**Debye temperature, shear modulus and elastic constant C13 of crystals of space group P3m1 that contain arsenic from calculation**

Using VASP 6.6.1, we computed the Debye temperature, shear modulus and elastic constant C13 of 16 crystals of space group P3m1 that contain arsenic at the PBE level. The results are listed in the table.

| crystal | elastic Debye temperature (K) | shear modulus (GPa) | C13 (GPa) |
|---|---|---|---|
| AlBAs2 | 462.3 | 57.9 | 34 |
| Ga3AsP2 | 387.5 | 47.4 | 31 |
| Al3AsN2 | 497.8 | 47.2 | 91 |
| Al2BAs3 | 417.5 | 46.9 | 39 |
| AlGa2As3 | 341.9 | 40.5 | 29 |
| Al4As3P | 406.9 | 40.2 | 34 |
| Al2InAsP2 | 374.2 | 37.7 | 36 |
| Al3SbAsP | 371.2 | 37.0 | 32 |
| Al6Sb2As3P | 350.0 | 34.9 | 29 |
| HgSiAsN | 277.5 | 34.2 | 38 |
| Al3GaIn2As6 | 304.2 | 32.9 | 28 |
| Al2GaAs2N | 343.3 | 31.6 | 45 |
| In3AsP2 | 266.9 | 28.6 | 29 |
| In2AsP | 255.1 | 27.1 | 27 |
| In2BAs3 | 247.1 | 24.4 | 35 |
| GaIn2Sb2As | 217.5 | 23.2 | 22 |

For the majority of entries, a crystal whose shear modulus is higher than that of another also has a higher Debye temperature. Comparing AlGa2As3 and Al3SbAsP shows a deviation from this behaviour, since AlGa2As3 combines a higher shear modulus (40.5 GPa against 37.0 GPa) with a Debye temperature that is lower (341.9 K against 371.2 K).